Using LDA as implemented in SIESTA, we obtain the volume per atom and net spin moment per atom of 11 crystals of space group P2/m, shown in the table.

| crystal | volume per atom (Å³) | net moment per atom (μB) |
|---|---|---|
| TiPtTe4 | 25.48 | 0.000 |
| MnGaSe2I | 24.42 | 0.856 |
| MnCr3Te4 | 20.35 | 1.710 |
| VPt3Se8 | 19.97 | 0.117 |
| Co2Ag3Ru | 13.79 | 0.602 |
| FeNiPt2 | 12.95 | 1.053 |
| Fe2NiIr | 11.30 | 1.081 |
| Co4NiCu2Pt | 11.00 | 0.875 |
| Co4NiCu2Ir | 10.86 | 0.818 |
| Co4NiCu2Ru | 10.70 | 0.736 |
| TiNbV2O8 | 10.13 | 0.218 |

- Knowing the volume per atom of a crystal here says little about its net spin moment per atom.
- The mean volume per atom is 11.36 Å³ among the 5 crystals that contain nickel and 19.02 Å³ among the others.
- TiPtTe4 has the largest volume per atom in the table (25.48 Å³), and TiNbV2O8 has the smallest volume per atom (10.13 Å³).
- Although the volume per atom of MnCr3Te4 (20.35 Å³) is close to that of VPt3Se8 (19.97 Å³), the two differ clearly in net spin moment per atom, with 1.710 μB and 0.117 μB.